Values of density of states near the Fermi level, density and band gap for crystals that contain oxygen

Each of the 8 crystals that contain oxygen below is given with its density of states near the Fermi level, density and band gap. These were calculated with PBE in CP2K 2026.2.

```
crystal    structure  DOS within 0.2 eV of the Fermi level (states/eV per atom)  density (g/cm³)  band gap (eV)
Li2NbOsO6         R3                                                       0.59             6.14          0.000
Sr2TiRuO6       I4/m                                                       0.58             5.64          0.000
YAuO2           P3m1                                                       0.27             7.87          0.000
ZnCoPt2O4       P2/m                                                       0.60            10.74          0.000
WTeO2         P4/mmm                                                       0.15             7.18          0.000
Mg3SnO4        Pm-3m                                                       0.07             4.30          0.000
KTiO3           P4mm                                                       0.53             2.89          0.000
Ba2RuSnO6     P4/mmm                                                       0.30             6.82          0.000
```

The density is highest for ZnCoPt2O4 (10.74 g/cm³) and lowest for KTiO3 (2.89 g/cm³). No clear link between density of states near the Fermi level and density appears in these data. Li2NbOsO6 and ZnCoPt2O4 have nearly the same density of states near the Fermi level, 0.59 states/eV per atom and 0.60 states/eV per atom. Their density differs clearly, 6.14 g/cm³ against 10.74 g/cm³.